For 12 point defects in crystals that contain antimony, the table gives the defect formation energy and density of states near the Fermi level that GPAW yields at the r2SCAN level.

| crystal | crystal structure | defect | defect formation energy (eV) | DOS within 0.4 eV of the Fermi level (states/eV per atom) |
|---|---|---|---|---|
| CaGa2Sb2 | R-3m | Ga vacancy, cell of 34 atoms | 1.830 | 0.20 |
| GeSb2Te4 | R-3m | Ge-on-Te antisite (next to 3 Sb and 3 Te), cell of 28 atoms | −0.065 | 0.39 |
| Al4Bi2SbP | P3m1 | Sb vacancy, cell of 31 atoms | 3.412 | 0.21 |
| Li3Sb | Cu3Au type | Li-on-Sb antisite, cell of 32 atoms | −1.664 | 0.24 |
| Nb3Sb | Pm-3n | Sb vacancy, cell of 31 atoms | 4.155 | 0.89 |
| Ti3Sb | Pm-3n | H interstitial, cell of 33 atoms | −0.696 | 1.35 |
| Mg14AgSb | P-6m2 | Mg interstitial, cell of 33 atoms | 1.428 | 0.35 |
| GaIn2Sb3 | P3m1 | In vacancy (site 2 of 2), cell of 23 atoms | 2.741 | 0.38 |
| Hf2GaSb3 | P-4m2 | Sb-on-Hf antisite, cell of 24 atoms | 3.591 | 0.38 |
| Ga2InSb2As | P3m1 | As-on-Sb antisite (next to 4 Ga), cell of 24 atoms | −0.191 | 0.07 |
| BaPtSb | P-6m2 | Sb interstitial, cell of 25 atoms | 1.645 | 0.38 |
| Zr2CuSb3 | P-4m2 | Sb vacancy (8-fold site), cell of 23 atoms | 3.315 | 0.56 |

At 1.35 states/eV per atom, the density of states near the Fermi level of the H interstitial in Ti3Sb exceeds that of every other crystal here, and at 0.07 states/eV per atom, the density of states near the Fermi level of the As-on-Sb antisite in Ga2InSb2As falls below all the rest. In this table, the defect formation energy and the density of states near the Fermi level show no clear relation. All defects here carry no charge. Their energies assume that atoms are exchanged with the pure elements.